## Table of lattice parameter c and minimum direct gap for crystals of space group R-3m that contain nitrogen

The calculations used TM as implemented in VASP 6.6.1. They were carried out for 6 crystals of space group R-3m that contain nitrogen. The table gives the resulting lattice parameter c and minimum direct gap. The column of mean atomic mass was not calculated. It is derived from each formula.

```
crystal   c (Å)  mean atomic mass (u)  minimum direct gap (eV)
MgCN2    14.164                  16.1                     4.67
MgTiN2   14.921                  25.0                     1.53
MgHfN2   15.274                  57.7                     2.38
MgZrN2   15.325                  35.9                     2.09
NbCuN2   17.498                  46.1                     0.61
NbAgN2   18.923                  57.2                     0.91
```

The largest lattice parameter c in the table belongs to NbAgN2, with 18.923 Å. The smallest belongs to MgCN2, with 14.164 Å. Where the lattice parameter c is larger, the minimum direct gap is mostly smaller. An exception appears with MgHfN2 and MgTiN2. With 15.274 Å, MgHfN2 has the larger lattice parameter c, while MgTiN2 has 14.921 Å. The minimum direct gap of MgHfN2, 2.38 eV, is larger than the 1.53 eV of MgTiN2. The lattice parameter c does not follow one direction in the series MgTiN2 14.921 Å, MgZrN2 15.325 Å, MgHfN2 15.274 Å. Only one element is replaced, each time by the next one down its group.